Calculated Poisson's ratio, elastic constant C13 and lattice parameter a of crystals with the wurtzite structure

The table lists 8 crystals with the wurtzite structure with their Poisson's ratio, elastic constant C13 and lattice parameter a, all calculated with r2SCAN+rVV10 in VASP.

```
crystal  Poisson's ratio  C13 (GPa)  a (Å)
CdSe               0.382       40.4  4.326
InAs               0.296       32.2  4.293
InSb               0.292       23.3  4.603
HgTe               0.365       28.4  4.615
CdTe               0.358       28.8  4.607
InP                0.294       38.2  4.153
InN                0.327       94.3  3.543
HgSe               0.393       39.1  4.354
```

No crystal here has a lattice parameter a above that of HgTe, which is 4.615 Å, and none has one below that of InN, which is 3.543 Å. On the whole, the elastic constant C13 falls as the lattice parameter a rises: where the lattice parameter a is larger, the elastic constant C13 tends to be lower. CdSe and InP go the other way. Although the lattice parameter a of CdSe is larger (4.326 Å versus 4.153 Å), its elastic constant C13 of 40.4 GPa is higher than the 38.2 GPa found for InP. Down the group, the lattice parameter a grows step by step: InN 3.543 Å, InP 4.153 Å, InAs 4.293 Å, InSb 4.603 Å. Taking only the 4 crystals that contain indium, the mean lattice parameter a comes to 4.148 Å, against 4.476 Å for the remaining ones.